The table lists formation energy and mean nearest-neighbour distance for 14 crystals that contain niobium. All values were calculated with LDA in SIESTA 5.4.2.

```
crystal,formation energy (eV/atom),mean nearest-neighbour distance (Å)
TaNbCN (C2),-1.0805,2.21
KNaTaNbO6 (Pmmm),-3.0307,2.13
TaNb3C4 (Pm-3m),-0.6702,2.21
Sc2TaNbO8 (Cm),-3.5718,1.92
TaNbMo2S8 (P-6m2),-1.3271,2.42
LiNbO3 (R-3),-2.9458,1.93
Ta3NbC4 (C2/m),-0.7160,2.20
TiNb7N8 (P2/m),-1.7522,2.15
ZrNb2WSe8 (Imm2),-0.8478,2.58
Nb4CN3 (Cmmm),-1.3911,2.17
NbWTe2SeS (P3m1),-0.5524,2.58
Nb2SeS3 (P3m1),-1.2059,2.48
NbCo2MoSi2 (Pmn2_1),-0.7149,2.34
Ti4NbC2N3 (R3m),-1.7688,2.11
```

The formation energy and the mean nearest-neighbour distance mostly rise together. Where the formation energy is higher, the mean nearest-neighbour distance is usually larger too. The tendency does not hold for every pair. For Ta3NbC4, the formation energy is higher than for TaNbMo2S8 (-0.7160 eV/atom and -1.3271 eV/atom), but the mean nearest-neighbour distance is smaller (2.20 Å and 2.42 Å).

The formation energy is highest for NbWTe2SeS (-0.5524 eV/atom) and lowest for Sc2TaNbO8 (-3.5718 eV/atom). The mean formation energy is -3.1828 eV/atom for the 3 crystals that contain oxygen and -1.0934 eV/atom for all others.